**Table of gap between filled and empty levels and defect formation energy for point defects in crystals that contain nitrogen**

The following table summarises gap between filled and empty levels and defect formation energy for 13 point defects in crystals that contain nitrogen. The values were computed in VASP 6.6.1 at the r2SCAN level.

```
crystal     crystal structure                                                    defect  gap between filled and empty levels (eV)  defect formation energy (eV)
Al2Ga4As5N                 Pm                As vacancy (site 2 of 5), cell of 23 atoms                                       0.0                          3.23
YSc2AlN4                 P2/m  N vacancy (next to 1 Al, 3 Sc and 2 Y), cell of 31 atoms                                       0.0                          3.86
Ga3AsN2                Cmc2_1                              As vacancy, cell of 35 atoms                                       0.0                          3.47
NaCNO                     R3m                               N vacancy, cell of 51 atoms                                       0.0                          3.62
Sc5GaN6                  Amm2                         Ga interstitial, cell of 25 atoms                                       0.0                          4.66
Sc5Al3N8                P-6m2                 N vacancy (site 4 of 5), cell of 47 atoms                                       0.0                          4.04
Ga4PN3                  P-43m                         N-on-P antisite, cell of 64 atoms                                       0.3                         -1.69
Si5GeN8                   I-4                Si vacancy (site 2 of 2), cell of 27 atoms                                       0.5                         10.22
AlGa2N3                  Imm2                              Ga vacancy, cell of 29 atoms                                       0.6                          7.36
Sc3AlIn2N6               P31m                          N interstitial, cell of 37 atoms                                       0.7                          3.36
AlGaIn6N8                P3m1                         He interstitial, cell of 33 atoms                                       0.8                          1.16
Sc3Al2InN6                 C2         Sc-on-Al antisite (site 2 of 2), cell of 36 atoms                                       1.6                         -1.61
Sc3AlN4                 P-43m                         Ar interstitial, cell of 33 atoms                                       1.7                          5.74
```

The 3 crystals that contain indium have a mean gap between filled and empty levels of 1.0 eV, the others one of 0.3 eV. No consistent tendency linking the gap between filled and empty levels to the defect formation energy is observed in the table.

The defects are neutral, and their energies are given for atoms exchanged with the pure elements.